Here we compare band gaps for 19 crystals that contain selenium. The values come from calculations with PBEsol, run in Elk. Each crystal structure was first relaxed with PBE, then used in these calculations. Unlike the other values, the mean atomic mass is not computed. It is read off the formula. Keep in mind one limit. These calculations cannot tell whether every crystal here can be made. Some of them exist only on paper.

| crystal | band gap (eV) | mean atomic mass (u) |
|---|---|---|
| ZnCd3Se4 (P-43m) | 0.498 | 89.81 |
| Ag2Se (antifluorite) | 0.000 | 98.24 |
| ZnSe (P6_422) | 0.391 | 72.18 |
| ZnHgTeSe (Pmm2) | 0.000 | 118.14 |
| CdSnSeS (P4/mmm) | 0.000 | 85.54 |
| CeSeO (half-Heusler) | 0.949 | 78.36 |
| InCuSe2 (I-42d) | 0.000 | 84.08 |
| Cd2SeS (P-4m2) | 0.572 | 83.96 |
| InSe (rock salt) | 0.000 | 96.90 |
| HgSe (zinc blende) | 0.000 | 139.78 |
| ZnSe (wurtzite) | 1.064 | 72.18 |
| CdSe (wurtzite) | 0.411 | 95.69 |
| MgHgSe2 (P3m1) | 0.181 | 95.71 |
| Pb4Se3S (Pm-3m) | 0.241 | 137.22 |
| Hg3Te2Se (P3m1) | 0.000 | 155.99 |
| SrSe (rock salt) | 2.152 | 83.30 |
| Zn2TeSe (P3m1) | 0.350 | 84.33 |
| Ca2GaCuSe4 (I-42m) | 0.733 | 66.16 |
| MgSe (wurtzite) | 2.418 | 51.64 |

Crystals with a larger band gap mostly have a lower mean atomic mass. The trend is not strict. Not every crystal fits. Pb4Se3S has a larger band gap than CdSnSeS (0.241 eV against 0.000 eV), but a higher mean atomic mass (137.22 u against 85.54 u).